Crystals that contain silver and their calculated density of states near the Fermi level and formation energy

The following table summarises the density of states near the Fermi level and formation energy obtained so far for 9 crystals that contain silver. Every value comes from a calculation with PBE, run in VASP.

| crystal | structure | DOS within 0.2 eV of the Fermi level (states/eV per atom) | formation energy (eV/atom) |
|---|---|---|---|
| LiNd2AgBi4 | P-4m2 | 1.237 | -0.62 |
| In2Ni3Cu2Ag | Pmm2 | 0.600 | 0.00 |
| AgPtW2 | Pmm2 | 0.548 | 0.24 |
| TiTaAl3Ag | Amm2 | 0.469 | -0.20 |
| SrAg2As2 | I4/mmm | 0.382 | -0.46 |
| Ag4Bi | Ccce | 0.324 | 0.12 |
| CaLaAg4Ge4 | C2/m | 0.314 | -0.39 |
| LiAg2 | P-3m1 | 0.289 | -0.13 |
| Cs2AlAgI6 | P4/mmm | 0.125 | -0.99 |

The highest density of states near the Fermi level in the table belongs to LiNd2AgBi4 (1.237 states/eV per atom), and the lowest to Cs2AlAgI6 (0.125 states/eV per atom). No consistent trend links the formation energy to the density of states near the Fermi level across these crystals.